# Crystals that contain vanadium: density and volume per atom

I run PBE+D3(BJ) calculations in VASP 6.6.1 for 7 crystals that contain vanadium, and the table shows the resulting density and volume per atom. No calculation goes into the mean atomic mass. The formula fixes it.

| crystal | structure | density (g/cm³) | volume per atom (Å³) | mean atomic mass (u) |
|---|---|---|---|---|
| VMn3O8 | R-3m | 4.35 | 10.943 | 28.6 |
| V2O5 | C2/m | 3.65 | 11.807 | 26.0 |
| VWMo2S8 | Cm | 5.55 | 17.019 | 56.9 |
| VPBr | P-6m2 | 5.15 | 17.404 | 53.9 |
| TaV2AsS6 | Cm | 4.91 | 18.623 | 55.0 |
| VWSe3S | P3m1 | 7.38 | 18.896 | 84.0 |
| ZrV3Te2Se6 | Pm | 6.30 | 21.385 | 81.1 |

Of all the crystals here, VWSe3S comes out with the highest density (7.38 g/cm³), while V2O5 has the lowest (3.65 g/cm³). On the whole, the mean atomic mass rises with the density: where the density is higher, the mean atomic mass tends to be higher too. Compare VPBr with TaV2AsS6. The density is 5.15 g/cm³ for VPBr and 4.91 g/cm³ for TaV2AsS6. The mean atomic mass is 53.9 u and 55.0 u. So VPBr has the higher density and yet the lower mean atomic mass. Although TaV2AsS6 has heavier atoms than VPBr, it is the less dense of the two. Its volume per atom is 18.623 Å³ compared with 17.404 Å³, and that outweighs the extra mass.